I ran PBEsol calculations in the unnamed plane-wave code on 8 point defects in crystals that contain silicon to get their density of states near the Fermi level, change in volume per atom and distance to the site's neighbours. The table gives the results.

| crystal | crystal structure | defect | DOS within 0.4 eV of the Fermi level (states/eV per atom) | change in volume (%) | mean distance to neighbours (Å) |
|---|---|---|---|---|---|
| Fe11Si5 | Pm-3m | 20% Sb | 0.8 | 5.312 | 2.5138 |
| TiNbSi4 | F222 | 25% Zn | 0.6 | 3.005 | 2.8526 |
| Cr3Si | Pm-3n | 4.17% Nb | 0.7 | 1.991 | 2.6518 |
| TiNiSi2 | Pmmm | Hf-doped, cell of 32 atoms | 0.5 | 1.580 | 2.6890 |
| TiPtSi2 | Pm | Ag-doped, cell of 32 atoms | 0.6 | 0.565 | 2.7253 |
| CoNi2Si6 | Immm | Al-doped, cell of 36 atoms | 0.2 | 0.434 | 2.3826 |
| ThPd2Si2 | I4/mmm | Pt-doped, cell of 25 atoms | 0.5 | 0.069 | 2.4696 |
| Si9GeSnC | Cm | 11.1% Co | 0.3 | -14.192 | 2.2883 |

Of all entries, Fe11Si5 with 20% Sb comes out with the largest change in volume per atom (5.312 %), while Si9GeSnC with 11.1% Co has the smallest (-14.192 %). As a rule, a larger change in volume per atom goes with a higher density of states near the Fermi level in this table. An exception I find is TiNbSi4 with 25% Zn, whose change in volume per atom (3.005 %) is larger than that of Cr3Si with 4.17% Nb (1.991 %) while its density of states near the Fermi level (0.6 states/eV per atom) is lower than that of Cr3Si with 4.17% Nb (0.7 states/eV per atom).